### Bulk modulus and mean nearest-neighbour distance for a set of crystals of space group Pm-3m

Listed here are bulk modulus and mean nearest-neighbour distance for 10 crystals of space group Pm-3m. They were obtained from calculations with VASP at the PBE level.

```
crystal  bulk modulus (GPa)  mean nearest-neighbour distance (Å)
KNa3F4                 39.1                                 2.48
ScAl3N4               228.8                                 2.11
MgZn3O4               162.7                                 2.16
La4Se3S                71.9                                 3.03
La4PN3                100.0                                 2.77
Zr3HfN4               255.6                                 2.29
Ba3SiO                 39.2                                 2.93
Ag8SeS3                62.8                                 2.71
K8SeS3                 17.7                                 3.25
Y4P3S                  89.4                                 2.82
```

Of the crystals listed, Zr3HfN4 has the highest bulk modulus, at 255.6 GPa, and K8SeS3 the lowest, at 17.7 GPa. The mean nearest-neighbour distance and the bulk modulus broadly move in opposite directions: a larger mean nearest-neighbour distance usually comes with a lower bulk modulus. A counterexample is La4Se3S against KNa3F4: its mean nearest-neighbour distance is larger (3.03 Å against 2.48 Å), but its bulk modulus of 71.9 GPa is higher than the 39.1 GPa of KNa3F4. A mean bulk modulus of 194.8 GPa is found for the 3 crystals that contain nitrogen, and one of 69.0 GPa for the rest.